The table lists the basal-plane product of resistivity and mean free path, c-axis Drude plasma energy and volume per atom of 6 crystals of space group I4/mmm that contain gallium, all calculated with PBE in VASP 6.6.1.

| crystal | basal-plane product of resistivity and mean free path (×10⁻¹⁶ Ω m²) | c-axis Drude plasma energy (eV) | volume per atom (Å³) |
|---|---|---|---|
| LuGa2Ni2C | 15.83 | 4.38 | 14.97 |
| YGa2Ni2C | 15.83 | 4.22 | 15.36 |
| TiGa3 | 14.13 | 4.19 | 15.93 |
| BaGa2B2 | 12.96 | 3.39 | 17.55 |
| TaGa3 | 34.71 | 2.71 | 16.06 |
| NbGa3 | 57.66 | 2.35 | 16.09 |

The volume per atom ranges from 14.97 Å³ for LuGa2Ni2C to 17.55 Å³ for BaGa2B2. The c-axis Drude plasma energy and the volume per atom tend to move in opposite directions: crystals with a higher c-axis Drude plasma energy mostly show a smaller volume per atom. An exception is BaGa2B2 against TaGa3: BaGa2B2 has the higher c-axis Drude plasma energy of the two (3.39 eV against 2.71 eV), yet its volume per atom of 17.55 Å³ is larger than that of TaGa3 (16.06 Å³).